Worked example: change in volume per atom and distance to the site's neighbours of point defects in crystals that contain sulfur

Below you will find 7 point defects in crystals that contain sulfur, together with their change in volume per atom and distance to the site's neighbours. These numbers were calculated using MACE and MACE-MPA-0.

<table>
<tr><th>crystal</th><th>crystal structure</th><th>defect</th><th>change in volume (%)</th><th>mean distance to neighbours (Å)</th></tr>
<tr><td>AlGaCdS4</td><td>P2</td><td>Sb-doped, cell of 28 atoms</td><td>2.257</td><td>2.73</td></tr>
<tr><td>Cd2TeS</td><td>P3m1</td><td>In-doped, +3% biaxial strain in the (0001) plane, cell of 36 atoms</td><td>0.006</td><td>2.67</td></tr>
<tr><td>ZnS</td><td>wurtzite</td><td>12.5% P</td><td>0.755</td><td>2.30</td></tr>
<tr><td>Zr2CS</td><td>P6_3/mmc</td><td>N-doped, cell of 32 atoms</td><td>−0.448</td><td>2.32</td></tr>
<tr><td>In2Ni3S2</td><td>R-3m</td><td>Al-doped, cell of 28 atoms</td><td>−1.498</td><td>2.61</td></tr>
<tr><td>MgZnSeS</td><td>Pmm2</td><td>Sb-doped, cell of 32 atoms</td><td>1.993</td><td>2.78</td></tr>
<tr><td>CaS</td><td>rock salt</td><td>6.25% Bi</td><td>3.478</td><td>3.04</td></tr>
</table>

The change in volume per atom ranges from −1.498 % for Al-doped In2Ni3S2 up to 3.478 % for CaS with 6.25% Bi. In most cases, a crystal whose change in volume per atom is larger also has a larger distance to the site's neighbours. Compare ZnS with 12.5% P with Al-doped In2Ni3S2. Although ZnS with 12.5% P has the larger change in volume per atom of the two (0.755 % and −1.498 %), its distance to the site's neighbours of 2.30 Å is smaller than the 2.61 Å of Al-doped In2Ni3S2.